This table holds calculated mean nearest-neighbour distance, Young's modulus, density and bulk modulus for 6 crystals of space group C2/m. I ran the calculations in VASP at the PBE level.

```
crystal	mean nearest-neighbour distance (Å)	Young's modulus (GPa)	density (g/cm³)	bulk modulus (GPa)
Sr2ScTaO6	2.1227	197.0	6.137	150
Mg3Zn2O5	2.1295	225.4	4.791	157
YSc5N6	2.2366	344.6	4.552	188
Sr4MgZnB4O12	1.6751	120.9	4.326	95
Li2AlGaO4	1.9928	206.6	4.150	132
LiPSe2	2.4079	30.0	3.708	18
```

The density of Sr2ScTaO6, 6.137 g/cm³, is the highest in the table, and that of LiPSe2, 3.708 g/cm³, is the lowest. Crystals with a higher bulk modulus mostly have a higher density as well. I note YSc5N6 and Sr2ScTaO6 as one departure from the rule. The bulk modulus of YSc5N6 (188 GPa) is higher than that of Sr2ScTaO6 (150 GPa), and still its density, 4.552 g/cm³, is lower than 6.137 g/cm³.